I ran HSE06@PBE calculations in GPAW for 17 crystals of space group Cm and collected their minimum direct gaps in the table below. Structural relaxation was done separately, with PBE, before the calculations reported here. Mean atomic masses are taken from the formulas, not from the calculations. These calculations do not show whether all of these crystals can be made. Some of them exist only on paper.

```
crystal     minimum direct gap (eV)  mean atomic mass (u)
Si4GeC5                         2.9                 24.50
Al5BP6                          2.0                 27.63
Ga2B2PN3                        2.0                 29.26
Si11Ge                          1.7                 31.80
ZrSiC2                          0.9                 35.83
YAl2In3N6                       1.9                 47.61
LuGa3O6                         4.1                 48.01
K4P3Br3                         2.7                 48.90
SiGe2Sn3C6                      2.4                 50.13
MgGe2PbN4                       2.5                 54.10
Al5Sb2As2P                      1.7                 55.92
Si5Ge6Sn                        0.9                 57.91
SiGe2PbS5                       1.8                 60.09
AlIn3P4                         1.7                 61.92
AlIn5P6                         1.5                 65.58
Zn6Se5S                         2.2                 68.27
Lu3GaO6                         4.6                 69.06
```

I compared YAl2In3N6 and LuGa3O6: the mean atomic mass is 47.61 u for YAl2In3N6 and 48.01 u for LuGa3O6, nearly equal, while the minimum direct gap is 1.9 eV for YAl2In3N6 and 4.1 eV for LuGa3O6. Mean atomic mass and minimum direct gap do not appear to be related in any obvious way here. The 3 crystals that contain gallium have a mean minimum direct gap of 3.6 eV. For the others the mean is 1.9 eV.